**Elastic constant C11, density and elastic constant C12 of crystals of space group Fm-3m: calculated values**

This table contains 11 crystals of space group Fm-3m. Their elastic constant C11, density and elastic constant C12 were computed in SIESTA with PBEsol.

```
crystal    C11 (GPa)  density (g/cm³)  C12 (GPa)
Li3Ge             52            2.604         28
Cs2NaYCl6         48            3.268         10
Li3Ag             32            3.388         31
LaMg3             62            3.436         27
Cs2YAgCl6         52            3.795         21
KGa3              41            4.743         22
Ca2TaAlO6        359            5.657        108
K2TaNbO6         446            5.870         78
Ba2YBiO6         254            6.949         57
SrGe2PbO6        291            7.790        108
LaAg3             90            8.860         79
```

The lowest density was calculated for Li3Ge and the highest for LaAg3, with values of 2.604 g/cm³ and 8.860 g/cm³ respectively. Crystals with a higher density tend to have a higher elastic constant C12 as well. One exception is given by Cs2YAgCl6, whose density (3.795 g/cm³) is higher than that of Li3Ge (2.604 g/cm³) while its elastic constant C12 (21 GPa) is lower than that of Li3Ge (28 GPa). KGa3 and Li3Ag also depart from the tendency. Although a higher density is obtained for KGa3 (4.743 g/cm³, compared with 3.388 g/cm³ for Li3Ag), its elastic constant C12 of 22 GPa is lower than the 31 GPa found for Li3Ag.